**Layer spacing and energy above the bulk for a set of sheets that contain silver**

This table collects calculated layer spacing and energy above the bulk for 6 sheets that contain silver. The calculations were carried out in UPET with PET-MAD-S 1.6+D3(BJ).

```
crystal    layer spacing (Å)  energy above the bulk (J/m²)
AgBiP2Se6               6.72                         0.321
CuAgF4                  2.93                         0.693
AgBiAsCl                7.31                         0.783
ScAgP2S6                6.45                         0.332
AgBiPCl                 7.20                         0.932
AgBiCl2O                6.41                         0.916
```

- Of the crystals in the table, AgBiPCl has the highest energy above the bulk (0.932 J/m²) and AgBiP2Se6 has the lowest energy above the bulk (0.321 J/m²).
- For these crystals, the energy above the bulk and the layer spacing seem to vary independently of each other.
- Taking the 3 crystals that contain chlorine on their own gives a mean energy above the bulk of 0.877 J/m², while the rest of the table averages 0.449 J/m².